# Crystals of three elements: calculated net spin moment per atom and mean nearest-neighbour distance

The table below lists the net spin moment per atom and mean nearest-neighbour distance of 7 crystals of three elements, calculated with PBE in Quantum ESPRESSO.

| crystal | net moment per atom (μB) | mean nearest-neighbour distance (Å) |
|---|---|---|
| Mn2TeO (P3m1) | 2.144 | 2.18 |
| MnCo2Sb (Heusler) | 1.500 | 2.60 |
| Co2NiAg (P4mm) | 1.005 | 2.49 |
| K3MoBr6 (Fm-3m) | 0.300 | 2.94 |
| ZrCuN2 (R-3m) | 0.175 | 2.22 |
| BaVS3 (P6_3/mmc) | 0.151 | 2.57 |
| Fe4O3F5 (Amm2) | 0.038 | 1.95 |

No clear relation between mean nearest-neighbour distance and net spin moment per atom shows up in this table. With almost equal mean nearest-neighbour distance, 2.60 Å for MnCo2Sb and 2.57 Å for BaVS3, the two crystals still differ clearly in net spin moment per atom: 1.500 μB and 0.151 μB.